Below are the minimum direct gap, electron affinity and ionisation energy of 8 films with (11-20) faces that contain nitrogen. Each value comes from a PBE0@PBE calculation carried out in GPAW. Before these calculations, the structures were relaxed with PBE, which is not the method used for the values themselves.

```json
[
  {"crystal": "CsLaNF(11-20)", "crystal structure": "R3m", "film": "3.9 Å", "minimum direct gap (eV)": 2.5, "electron affinity (eV)": 0.758, "ionisation energy (eV)": 3.260},
  {"crystal": "Sr2NF(11-20)", "crystal structure": "R-3m", "film": "7.6 Å", "minimum direct gap (eV)": 2.1, "electron affinity (eV)": 1.375, "ionisation energy (eV)": 3.472},
  {"crystal": "Al3In2N5(11-20)", "crystal structure": "–", "film": "8 Å, In at the surface", "minimum direct gap (eV)": 2.7, "electron affinity (eV)": 3.574, "ionisation energy (eV)": 6.009},
  {"crystal": "AlGaB2N4(11-20)", "crystal structure": "P3m1", "film": "7.2 Å", "minimum direct gap (eV)": 4.1, "electron affinity (eV)": 2.243, "ionisation energy (eV)": 6.298},
  {"crystal": "InN(11-20)", "crystal structure": "–", "film": "7 Å, In at the surface", "minimum direct gap (eV)": 1.8, "electron affinity (eV)": 4.662, "ionisation energy (eV)": 6.335},
  {"crystal": "AlN(11-20)", "crystal structure": "wurtzite", "film": "4.7 Å", "minimum direct gap (eV)": 3.9, "electron affinity (eV)": 2.700, "ionisation energy (eV)": 6.638},
  {"crystal": "GaAlN2(11-20)", "crystal structure": "P3m1", "film": "4.8 Å", "minimum direct gap (eV)": 3.5, "electron affinity (eV)": 3.229, "ionisation energy (eV)": 6.695},
  {"crystal": "ZnSiN2(11-20)", "crystal structure": "R3m", "film": "4.6 Å", "minimum direct gap (eV)": 3.4, "electron affinity (eV)": 3.939, "ionisation energy (eV)": 6.959}
]
```

On the whole, the electron affinity is larger where the ionisation energy is higher, although the rule is not strict. Not every pair fits, however. Compared with Al3In2N5(11-20), AlN(11-20) has the higher ionisation energy, 6.638 eV against 6.009 eV, and still its electron affinity of 2.700 eV is smaller than the 3.574 eV of Al3In2N5(11-20). At 4.662 eV, the electron affinity of InN(11-20) is the largest in the table. At the other end stands CsLaNF(11-20), whose electron affinity of 0.758 eV is the smallest. Although the ionisation energy of AlGaB2N4(11-20) (6.298 eV) is close to that of InN(11-20) (6.335 eV), their electron affinities differ clearly: 2.243 eV against 4.662 eV.